For 8 crystals that contain iodine we calculated the formation energy, mean nearest-neighbour distance and minimum direct gap with PBE+D3 in GPAW, and the table collects the results. The mean atomic mass is not a calculated result. It follows directly from the formula.

| crystal | structure | mean atomic mass (u) | formation energy (eV/atom) | mean nearest-neighbour distance (Å) | minimum direct gap (eV) |
|---|---|---|---|---|---|
| SbI3 | R-3 | 125.6 | -0.658 | 3.0277 | 2.1 |
| AsI3 | R-3 | 113.9 | -0.501 | 2.8319 | 2.1 |
| CsSrI3 | cubic perovskite | 120.2 | -1.964 | 3.4486 | 3.9 |
| BiI3 | R-3 | 147.4 | -0.770 | 3.0992 | 2.4 |
| CdHgI4 | P-4m2 | 136.8 | -0.693 | 2.8320 | 1.6 |
| CsPbI3 | cubic perovskite | 144.2 | -1.312 | 3.4215 | 1.3 |
| MgZnPI | P3m1 | 61.9 | -0.508 | 2.4541 | 0.8 |
| CsSnI3 | cubic perovskite | 126.5 | -1.253 | 3.3729 | 0.3 |

Roughly speaking, the crystals with the larger mean nearest-neighbour distance are the ones with the lower formation energy, though there are exceptions. Not every pair fits. For SbI3 the mean nearest-neighbour distance is 3.0277 Å and for CdHgI4 it is 2.8320 Å, so SbI3 is ahead there. Its formation energy, however, is higher: -0.658 eV/atom for SbI3, -0.693 eV/atom for CdHgI4.

Of all the crystals here, CsSrI3 has the largest mean nearest-neighbour distance, at 3.4486 Å, and MgZnPI has the smallest, at 2.4541 Å. CsSrI3 and CsPbI3 have nearly the same mean nearest-neighbour distance, 3.4486 Å and 3.4215 Å, but their formation energy differs clearly: -1.964 eV/atom against -1.312 eV/atom.